# Effective hole mass, mean nearest-neighbour distance, formation energy and effective electron mass of crystals of four elements: calculated values

Calculations with r2SCAN in VASP gave the effective hole mass, mean nearest-neighbour distance, formation energy and effective electron mass shown below for 9 crystals of four elements.

| crystal | hole mass (mₑ) | mean nearest-neighbour distance (Å) | formation energy (eV/atom) | electron mass (mₑ) |
|---|---|---|---|---|
| NaLiTa2O6 (R3) | 2.45 | 1.982 | -2.938 | 1.0 |
| Li2ZnSnS4 (I-4) | 0.59 | 2.370 | -1.069 | 0.4 |
| Mg6SiTe2C (Fm-3m) | 0.29 | 2.454 | -0.344 | 0.3 |
| YInCd2O5 (P6_3/mmc) | 1.76 | 2.173 | -2.119 | 0.3 |
| Ca8Bi3SbO2 (Amm2) | 0.24 | 2.712 | -1.770 | 0.2 |
| ZnCdSn2O6 (R3) | 2.12 | 2.065 | -1.698 | 0.2 |
| Zn4TeSeS2 (P3m1) | 0.33 | 2.398 | -0.786 | 0.2 |
| Al2GaInSb4 (P-4m2) | 0.13 | 2.695 | -0.235 | 0.1 |
| GaInHgTe4 (I-4) | 0.21 | 2.705 | -0.383 | 0.1 |

The extremes of mean nearest-neighbour distance are 2.712 Å for Ca8Bi3SbO2 and 1.982 Å for NaLiTa2O6. Sorting by effective hole mass shows a tendency: a larger effective hole mass is usually paired with a smaller mean nearest-neighbour distance. The tendency does not hold for Ca8Bi3SbO2 and Al2GaInSb4. Although Ca8Bi3SbO2 has the larger effective hole mass, 0.24 mₑ against 0.13 mₑ, its mean nearest-neighbour distance of 2.712 Å is larger than the 2.695 Å of Al2GaInSb4.

Calculations of this kind say nothing about whether each crystal can be made, and some of these crystals exist only on paper.